Minimum direct gap and effective hole mass for crystals that contain sulfur, as calculated

Calculations with GLLB-SC in GPAW 26.7.0 give the minimum direct gap and effective hole mass for the 20 crystals that contain sulfur in the table below. The atomic positions and cell shapes come from an earlier relaxation with PBEsol.

\begin{tabular}{lrrr}
\hline
crystal & structure & minimum direct gap (eV) & hole mass (mₑ) \\
\hline
LiHS & Pmc2\_1 & 5.894 & 1.10 \\
YTlS2 & R-3m & 3.779 & 0.35 \\
CdGePbS4 & I-4 & 3.671 & 0.98 \\
Zn3CdS4 & P-43m & 3.243 & 0.42 \\
Ba2S3 & I4\_1md & 3.124 & 1.32 \\
Cs2S3 & Cmc2\_1 & 2.972 & 4.44 \\
Zn4SeS3 & P3m1 & 2.900 & 0.43 \\
Cs2LiVS4 & Fddd & 2.737 & 2.58 \\
Zn2CdSeS2 & Imm2 & 2.425 & 0.42 \\
Cd4Pb2SeS5 & P3m1 & 2.274 & 1.34 \\
FeS2 & Pnnm & 2.210 & 0.72 \\
MgPbSeS & R3m & 2.101 & 0.35 \\
BeCd3Se2S2 & P3m1 & 2.012 & 0.44 \\
CdHgSnSe2S2 & C2 & 1.779 & 0.37 \\
ZnPbS2 & Pmmn & 1.556 & 0.34 \\
Cd2HgS3 & P3m1 & 1.305 & 0.29 \\
ZnHgSeS & P3m1 & 1.017 & 0.22 \\
Zn3Te2S & P3m1 & 1.007 & 0.24 \\
Pb3TeSeS & I4mm & 0.816 & 0.17 \\
Ge5Te2Se2S & Cm & 0.558 & 0.08 \\
\hline
\end{tabular}

The effective hole mass ranges from 0.08 mₑ for Ge5Te2Se2S up to 4.44 mₑ for Cs2S3. As a rule of thumb, a larger effective hole mass goes with a larger minimum direct gap in this table, with some exceptions. Cd4Pb2SeS5 and YTlS2 go against the tendency. Although the effective hole mass of Cd4Pb2SeS5 is larger (1.34 mₑ versus 0.35 mₑ), its minimum direct gap is smaller than that of YTlS2 (2.274 eV versus 3.779 eV). Cs2S3 and LiHS also go against the tendency. Although Cs2S3 has the larger effective hole mass (4.44 mₑ compared with 1.10 mₑ), its minimum direct gap (2.972 eV) is smaller than that of LiHS (5.894 eV).